Computed density and elastic constant C44 for crystals that contain carbon

Each row of the table is one of 10 crystals that contain carbon. The columns give the density and elastic constant C44. These are results of SevenNet-0 calculations in SevenNet.

```
crystal             density (g/cm³)  C44 (GPa)
MoC (WC type)                  8.52      149.9
ErTaC2 (R-3m)                 11.79      112.7
Ti3TaC4 (Pm-3m)                7.38      111.9
Zr4TiC2N3 (I4/mmm)             6.57       96.0
Ta6CN2 (P312)                 15.13       81.6
TaSi4C5 (R3m)                  5.26       79.0
ZrHfSeC (R3m)                  9.14       63.3
ZrMoCN (R3m)                   7.87       58.8
Hf3AlC (Pm-3m)                10.56       29.7
Mn6GeSnC2 (P4/mmm)             7.93       22.5
```

Ta6CN2 has the highest density, with 15.13 g/cm³. TaSi4C5 has the lowest, with 5.26 g/cm³. In this table the density and the elastic constant C44 show no clear relation.

Keep in mind that some of these crystals exist only on paper. The calculations do not show which of them can be made.